Computed electron affinity, minimum direct gap and ionisation energy of selected films with (10-11) faces

This entry collects calculated values of the electron affinity, minimum direct gap and ionisation energy for 12 films with (10-11) faces. All calculations were carried out in VASP 6.6.1 at the PBEsol level.

```
crystal,crystal structure,film,electron affinity (eV),minimum direct gap (eV),ionisation energy (eV)
Ga2O3(10-11),R-3c,8.3 Å,5.42,1.972,7.388
SiO2(10-11),–,"14 Å, O at the surface",4.78,2.233,7.003
AlGaO3(10-11),R-3,8.1 Å,4.51,2.799,7.270
TiO2(10-11),P3_121,7.8 Å,4.50,3.549,7.915
Sn(10-11),P6_3/mmc,"8.8 Å, H-capped",4.00,0.628,4.630
CaZn2P2(10-11),P-3m1,9.2 Å,3.88,0.942,4.825
CaZn2Sb2(10-11),P-3m1,6.8 Å,3.81,0.765,4.294
Ge(10-11),P6_3/mmc,"10.9 Å, H-capped",3.73,0.792,4.386
SiGe3(10-11),R-3m,"6.8 Å, H-capped",3.53,1.194,4.725
Li2SnN2(10-11),P-3m1,10.0 Å,2.27,0.789,3.044
La2SO2(10-11),P-3m1,6.2 Å,1.76,3.208,4.869
C(10-11),R-3,"4.0 Å, H-capped",1.09,4.305,4.604
```

- In general, a higher ionisation energy goes together with a larger electron affinity in this set, although the relation is not strict.
- La2SO2(10-11) and CaZn2Sb2(10-11) illustrate that the relation is not strict: La2SO2(10-11) has the higher ionisation energy of the two (4.869 eV against 4.294 eV), yet the smaller electron affinity (1.76 eV against 3.81 eV).
- A further exception is TiO2(10-11), whose ionisation energy is higher than that of SiO2(10-11) (7.915 eV against 7.003 eV), yet whose electron affinity, at 4.50 eV, is smaller than the 4.78 eV found for SiO2(10-11).
- Of all entries, the ionisation energy is highest for TiO2(10-11) and lowest for Li2SnN2(10-11), the values being 7.915 eV and 3.044 eV respectively.
- Separating the 5 crystals that contain oxygen from the others gives mean ionisation energy values of 6.889 eV and 4.358 eV respectively.